This table holds calculated values, not measured ones: the effective hole mass and band gap of 7 crystals that contain bismuth, obtained with PBE+D3(BJ) in GPAW with local orbitals. The mean atomic mass is given by the formula and does not depend on the calculations.

| crystal | hole mass (mₑ) | band gap (eV) | mean atomic mass (u) |
|---|---|---|---|
| InBi2SbTeSe5 (Cm) | 0.2 | 0.4 | 117.7 |
| BiSbTeSeS (R3m) | 0.3 | 0.7 | 113.9 |
| InBi2SbSe6 (Cm) | 0.5 | 0.5 | 112.8 |
| CuBiAsCl (R3m) | 0.7 | 0.6 | 95.7 |
| BiSbTe3 (Pmc2_1) | 0.2 | 0.4 | 142.7 |
| Bi2TeSe2 (R-3m) | 0.1 | 0.6 | 140.7 |
| BiSbTeSe2 (R3m) | 0.1 | 0.4 | 123.3 |

As a tendency, the mean atomic mass falls as the effective hole mass rises in this table. BiSbTe3 and BiSbTeSe2 go against this: with 0.2 mₑ against 0.1 mₑ, BiSbTe3 has the larger effective hole mass, while its mean atomic mass (142.7 u) is higher than that of BiSbTeSe2 (123.3 u).